**Results on minimum direct gap, formation energy and volume per atom for crystals that contain aluminium**

The table below lists the minimum direct gap, formation energy and volume per atom of 9 crystals that contain aluminium, as calculated with LDA in SIESTA 5.4.2.

```
crystal       structure  minimum direct gap (eV)  formation energy (eV/atom)  volume per atom (Å³)
Al2O3               R-3                     6.14                      −3.395                 8.719
AlBiO3              R3c                     2.67                      −2.524                10.589
AlN         zinc blende                     4.67                      −1.901                10.230
Sc2AlInN4          P2/m                     1.41                      −1.679                10.664
Sc2AlInN4          P3m1                     1.96                      −1.603                13.211
Al3GaB2N6            Cm                     2.05                      −1.270                10.853
AlSiS              R-3m                     1.42                      −0.654                20.896
AlGe2SbSe5         P3m1                     0.53                      −0.422                22.612
AlTe               R-3m                     1.44                      −0.336                30.097
```

The table shows a tendency for formation energy and volume per atom to increase together, though not without exceptions. One departure from the trend concerns AlN and AlBiO3. With a formation energy of −1.901 eV/atom, AlN lies above AlBiO3 at −2.524 eV/atom, but its volume per atom, 10.230 Å³, is smaller than that of AlBiO3, 10.589 Å³.

LDA usually gives volumes slightly smaller than measured, and consequently densities that are slightly too high.